**Calculated distance to the site's neighbours and change in volume per atom of point defects in crystals that contain zinc**

The table below lists the distance to the site's neighbours and change in volume per atom of 11 point defects in crystals that contain zinc, calculated at the PBE level with Quantum ESPRESSO 7.5.

```
crystal,crystal structure,defect,mean distance to neighbours (Å),change in volume (%)
Mg4ZnO5,C2/m,"Cl-doped, cell of 30 atoms",2.4265,7.34
MgZnO2,P3m1,8.33% F,2.2092,2.85
ZnCd2TeSeS,Pmm2,"Sb-doped, cell of 24 atoms",2.7197,2.80
Zn2SeS,P-4m2,"Sb-doped, cell of 32 atoms",2.5953,2.26
Mg2Zn2AgAu,P-6m2,"Cd-doped, cell of 36 atoms",2.7482,1.46
LaZn2,cubic Laves,25% Al,2.8322,0.86
MgZn2Cd2O5,R3m,"Sn-doped, cell of 30 atoms",2.1576,0.64
Zn2CdO3,P3m1,"In-doped, cell of 24 atoms",2.0975,0.18
Zn3CdO4,R3m,25% N,2.0505,-1.32
Sr2Zn5Ag5,P6mm,20% Pd,2.7506,-1.72
Zn2Pb4Te5Se,Pm,20% P,2.8684,-6.34
```

No clear trend links distance to the site's neighbours with change in volume per atom across these crystals. The 5 crystals that contain oxygen have a mean distance to the site's neighbours of 2.1883 Å, against 2.7524 Å for the remainder. The largest distance to the site's neighbours belongs to Zn2Pb4Te5Se with 20% P (2.8684 Å) and the smallest to Zn3CdO4 with 25% N (2.0505 Å).